Given: the formation energy, density and mean nearest-neighbour distance of 17 crystals that contain sulfur, as calculated with MACE-MPA-0+D3(BJ) in MACE 0.3.16. Only the mean atomic mass is taken from the formula. The calculations do not supply it.

```json
[
  {"crystal": "Yb2SO (P4/mmm)", "formation energy (eV/atom)": -2.6309, "density (g/cm³)": 9.39, "mean nearest-neighbour distance (Å)": 2.572, "mean atomic mass (u)": 99},
  {"crystal": "WMo3Se4S4 (Cm)", "formation energy (eV/atom)": -0.8152, "density (g/cm³)": 6.66, "mean nearest-neighbour distance (Å)": 2.448, "mean atomic mass (u)": 76},
  {"crystal": "Sb4Te2SeS3 (Pm)", "formation energy (eV/atom)": -0.2465, "density (g/cm³)": 5.47, "mean nearest-neighbour distance (Å)": 2.658, "mean atomic mass (u)": 92},
  {"crystal": "TiPtSe2S2 (P2/m)", "formation energy (eV/atom)": -0.7521, "density (g/cm³)": 6.59, "mean nearest-neighbour distance (Å)": 2.446, "mean atomic mass (u)": 78},
  {"crystal": "SiGeS4 (Pccm)", "formation energy (eV/atom)": -0.5560, "density (g/cm³)": 2.58, "mean nearest-neighbour distance (Å)": 2.194, "mean atomic mass (u)": 38},
  {"crystal": "La4C4S3O (Cm)", "formation energy (eV/atom)": -1.3326, "density (g/cm³)": 4.71, "mean nearest-neighbour distance (Å)": 2.157, "mean atomic mass (u)": 60},
  {"crystal": "In4Te2SeS (Cm)", "formation energy (eV/atom)": -0.3822, "density (g/cm³)": 5.38, "mean nearest-neighbour distance (Å)": 2.707, "mean atomic mass (u)": 103},
  {"crystal": "MgAl2Se2S2 (R-3m)", "formation energy (eV/atom)": -1.1617, "density (g/cm³)": 3.21, "mean nearest-neighbour distance (Å)": 2.302, "mean atomic mass (u)": 43},
  {"crystal": "P2H2C9S2Cl2 (P-1)", "formation energy (eV/atom)": 0.0724, "density (g/cm³)": 1.94, "mean nearest-neighbour distance (Å)": 1.445, "mean atomic mass (u)": 18},
  {"crystal": "Hg3SeS2 (C2)", "formation energy (eV/atom)": -0.2077, "density (g/cm³)": 8.30, "mean nearest-neighbour distance (Å)": 2.446, "mean atomic mass (u)": 124},
  {"crystal": "CdHgS2 (Ima2)", "formation energy (eV/atom)": -0.4407, "density (g/cm³)": 6.09, "mean nearest-neighbour distance (Å)": 2.549, "mean atomic mass (u)": 94},
  {"crystal": "Lu2SO2 (Ima2)", "formation energy (eV/atom)": -3.2563, "density (g/cm³)": 8.56, "mean nearest-neighbour distance (Å)": 2.285, "mean atomic mass (u)": 83},
  {"crystal": "WMoSe2S2 (Pm)", "formation energy (eV/atom)": -0.8064, "density (g/cm³)": 7.35, "mean nearest-neighbour distance (Å)": 2.448, "mean atomic mass (u)": 84},
  {"crystal": "AgAuS (Cmcm)", "formation energy (eV/atom)": 0.0431, "density (g/cm³)": 9.48, "mean nearest-neighbour distance (Å)": 2.426, "mean atomic mass (u)": 112},
  {"crystal": "Ba2SI2 (Ibam)", "formation energy (eV/atom)": -2.0942, "density (g/cm³)": 4.28, "mean nearest-neighbour distance (Å)": 3.175, "mean atomic mass (u)": 112},
  {"crystal": "SiSn3S8 (C2/m)", "formation energy (eV/atom)": -0.5624, "density (g/cm³)": 4.18, "mean nearest-neighbour distance (Å)": 2.432, "mean atomic mass (u)": 53},
  {"crystal": "KYS2 (R-3m)", "formation energy (eV/atom)": -2.0441, "density (g/cm³)": 3.16, "mean nearest-neighbour distance (Å)": 2.851, "mean atomic mass (u)": 48}
]
```

Of these, AgAuS has the highest density (9.48 g/cm³) and P2H2C9S2Cl2 the lowest density (1.94 g/cm³). Crystals with a higher density mostly have a higher mean atomic mass. An exception: Lu2SO2 has a higher density than Ba2SI2 (8.56 g/cm³ against 4.28 g/cm³), and still its mean atomic mass of 83 u is lower than that of Ba2SI2, 112 u. Although Ba2SI2 has heavier atoms than Lu2SO2, its volume per atom is 43.456 Å³ against 16.070 Å³. As density is mean atomic mass over volume per atom, this makes Ba2SI2 the less dense. Split the table: 3 crystals contain oxygen, with a mean density of 7.55 g/cm³. The others average 5.33 g/cm³.